Below are the elastic constant C44, elastic constant C12, elastic constant C11 and Young's modulus for 15 crystals that contain germanium, calculated with GFN1-xTB as implemented in tblite.

| crystal | structure | C44 (GPa) | C12 (GPa) | C11 (GPa) | Young's modulus (GPa) |
|---|---|---|---|---|---|
| ZrSi4GeN8 | I-4 | 76.20 | 174 | 231 | 141.06 |
| Ge4C | I-4m2 | 44.90 | 50 | 163 | 113.40 |
| Ge7C | P-43m | 40.51 | 63 | 125 | 95.48 |
| Ge2C | Fd-3m | 35.78 | 38 | 145 | 105.92 |
| Ge7Pb | I-42m | 34.64 | 50 | 96 | 75.63 |
| Si3Ge7 | R3m | 33.61 | 49 | 128 | 95.60 |
| SiGe7 | P3m1 | 28.21 | 49 | 121 | 87.90 |
| Si6Ge9Sn | P3m1 | 27.77 | 58 | 116 | 82.33 |
| Ge3Sn | P-6m2 | 24.58 | 51 | 98 | 68.63 |
| Si4Ge7Sn | P3m1 | 23.49 | 57 | 103 | 70.52 |
| TaSi3Ge2C2 | P3m1 | 21.89 | 66 | 124 | 75.29 |
| Ge7Sn5 | P3 | 20.62 | 52 | 99 | 65.49 |
| Si7Ge2Sn7 | P3m1 | 12.05 | 32 | 72 | 46.86 |
| Ge5C3 | P3m1 | 6.77 | 113 | 202 | 64.13 |
| SiGe3C2 | P3m1 | 1.22 | 74 | 160 | 41.22 |

On the whole, a higher elastic constant C44 goes along with a higher Young's modulus in this set. One pair that goes against the trend is Ge7Pb and SiGe7. The elastic constant C44 is 34.64 GPa for Ge7Pb and 28.21 GPa for SiGe7, while the Young's modulus is 75.63 GPa and 87.90 GPa, so the Young's modulus of Ge7Pb is lower despite its higher elastic constant C44. Ge3Sn versus TaSi3Ge2C2 breaks the pattern too. Although Ge3Sn is the one with the higher elastic constant C44 (24.58 GPa, where TaSi3Ge2C2 has 21.89 GPa), its Young's modulus is lower, with 68.63 GPa for Ge3Sn compared with 75.29 GPa for TaSi3Ge2C2.